Calculated values of minimum optical phonon frequency, elastic constant C33 and elastic constant C13 are reported here for 8 crystals of two elements. They were obtained with UPET 0.3.1 at the PET-OMat-S level. Unlike the other columns, the mean atomic mass is obtained from the formula alone and not from the calculations.

```
crystal           min. optical phonon at Γ (cm⁻¹)  C33 (GPa)  mean atomic mass (u)  C13 (GPa)
AuPb (NiAs type)                             32.4         69                202.08       60.6
Ag2Pb3 (P-3m1)                               43.3         61                167.47       37.1
Ag6Au7 (R-3m)                                10.0        153                155.85       76.7
CoPt (WC type)                              140.4        330                127.01      137.3
Li3Au5 (P3m1)                                16.7         93                125.71       46.6
Mg2Bi (P6/mmm)                             -100.0        130                 85.86       -2.3
Ni2Pd (P6_3/mmc)                            -63.1        356                 74.60       74.8
Mn2Mo (P6_3/mmc)                            101.9        418                 68.61      185.7
```

There is a general tendency for the mean atomic mass to decrease as the elastic constant C33 increases. A comparison of Ag6Au7 and Li3Au5 runs against this tendency. Ag6Au7 has the higher elastic constant C33 of the two (153 GPa against 93 GPa), while its mean atomic mass (155.85 u) is higher than that of Li3Au5 (125.71 u). Across the table, the elastic constant C33 is highest for Mn2Mo (418 GPa) and lowest for Ag2Pb3 (61 GPa).

Any negative phonon frequency in the table should be read as an imaginary one, indicating that the structure is not stable as given.